Point defects in crystals that contain oxygen and their computed maximum shift of a host atom, defect formation energy, maximum gap near the Fermi level and outward shift of the neighbours

Here we gather the calculated maximum shift of a host atom, defect formation energy, maximum gap near the Fermi level and outward shift of the neighbours of 7 point defects in crystals that contain oxygen. Every value was obtained with PBEsol using VASP.

| crystal | crystal structure | defect | max. shift of a host atom (Å) | defect formation energy (eV) | max. gap near the Fermi level (eV) | mean outward shift of neighbours (Å) |
|---|---|---|---|---|---|---|
| SiO2 | C2/c | O vacancy (site 5 of 5), cell of 23 atoms | 0.4 | 5.47 | 5.389 | -0.29 |
| P2O5 | Fdd2 | O vacancy (site 3 of 3), cell of 41 atoms | 0.4 | 1.56 | 4.056 | -0.25 |
| MgZnO2 | Cm | O vacancy (site 2 of 6), cell of 35 atoms | 0.3 | 5.41 | 1.612 | -0.04 |
| ZrHf2TiO8 | I-4 | O vacancy (4-fold site), cell of 23 atoms | 0.2 | 5.79 | 2.504 | -0.15 |
| CeO2 | fluorite | Ce vacancy, cell of 23 atoms | 0.1 | 17.13 | 1.658 | 0.10 |
| AlGaO3 | R3c | Al-on-Ga antisite, cell of 40 atoms | 0.1 | -2.91 | 3.993 | -0.05 |
| KNbO3 | Amm2 | K vacancy, cell of 29 atoms | 0.0 | 4.55 | 1.990 | 0.03 |

Crystals with a larger outward shift of the neighbours tend to have a smaller maximum gap near the Fermi level, although this is a tendency rather than a strict rule. The Ce vacancy in CeO2 and the O vacancy in MgZnO2 run against this tendency. The Ce vacancy in CeO2 has the larger outward shift of the neighbours (0.10 Å against -0.04 Å), while its maximum gap near the Fermi level of 1.658 eV is larger than the 1.612 eV of the O vacancy in MgZnO2. Of all the crystals in the table, the O vacancy in SiO2 has the largest maximum gap near the Fermi level, at 5.389 eV, whereas the O vacancy in MgZnO2 has the smallest maximum gap near the Fermi level, at 1.612 eV. Throughout, the defects carry no charge, and their energies assume that atoms are exchanged with the pure elements.